For 9 crystals of space group P-4m2 that contain phosphorus we calculated the band gaps with HSE06, using VASP, and collected the results in the table below. The structures used here are not relaxed with the same method. They were relaxed earlier with PBE. Keep in mind that the mean atomic mass is fixed by the formula alone and is not a calculated result.

| crystal | mean atomic mass (u) | band gap (eV) |
|---|---|---|
| Mn3IrP | 77.6 | 0.00 |
| Ga2SbP | 73.0 | 0.72 |
| Zn2HgSn3P6 | 72.8 | 0.76 |
| Ca2PbP2 | 69.9 | 0.50 |
| AlSbP2 | 52.7 | 0.00 |
| AlInP2 | 50.9 | 2.33 |
| Na2InCuP2 | 47.7 | 0.79 |
| InBP2 | 46.9 | 0.88 |
| GaAlP2 | 39.7 | 2.34 |

On average, the band gap is 1.56 eV for the 3 crystals that contain aluminium, and 0.61 eV for the rest. The mean atomic mass and the band gap mostly move in opposite directions: a higher mean atomic mass usually comes with a smaller band gap. Compare Ga2SbP with AlSbP2. Although Ga2SbP has the higher mean atomic mass (73.0 u, against 52.7 u), its band gap of 0.72 eV is larger than the 0.00 eV of AlSbP2.